**Data brief on crystals of space group C2: minimum direct gap, density and volume per atom**

This brief covers 14 crystals of space group C2. The minimum direct gap, density and volume per atom in the table come from my PBEsol calculations in Quantum ESPRESSO. Unlike the other columns, the mean atomic mass follows from the formula alone.

```
crystal       minimum direct gap (eV)  density (g/cm³)  volume per atom (Å³)  mean atomic mass (u)
LiIn5Te8                         0.41            5.608                33.880                114.42
Mg4Hg2Te4SeS                     0.93            5.040                30.744                 93.32
CdHg2Se3                         0.79            8.187                25.372                125.08
Cs2GePbO4                        2.57            5.279                23.971                 76.21
Hf2SnO6                          3.70            4.576                23.052                 63.52
CaCu2GeSe2S2                     0.99            4.449                21.547                 57.73
Rb2GePbO4                        2.74            5.032                21.231                 64.35
Ti2GeO6                          3.89            2.864                17.030                 29.37
SiGe3O8                          3.78            3.542                14.611                 31.16
Cu5Au3O4                         0.25            9.456                14.234                 81.05
Ge4PbO9                          3.81            5.967                12.756                 45.84
LaScSi2O7                        4.94            4.197                12.661                 32.00
HfWO5                            2.55            8.680                12.089                 63.19
TiWO5                            2.27            6.659                11.103                 44.53
```

Of all entries, LaScSi2O7 shows the largest minimum direct gap, 4.94 eV. At the other end is Cu5Au3O4, with 0.25 eV. Where the minimum direct gap is larger, the mean atomic mass is usually lower.

I note an exception in Hf2SnO6 and TiWO5. The minimum direct gap is 3.70 eV for Hf2SnO6 and 2.27 eV for TiWO5, and the mean atomic mass is 63.52 u and 44.53 u, so the mean atomic mass of Hf2SnO6 is higher. A second exception: Cs2GePbO4 has the larger minimum direct gap (2.57 eV against 0.99 eV for CaCu2GeSe2S2), yet its mean atomic mass is higher (76.21 u against 57.73 u). The crystals that contain oxygen, 10 in number, average 3.05 eV in minimum direct gap, while the rest average 0.78 eV.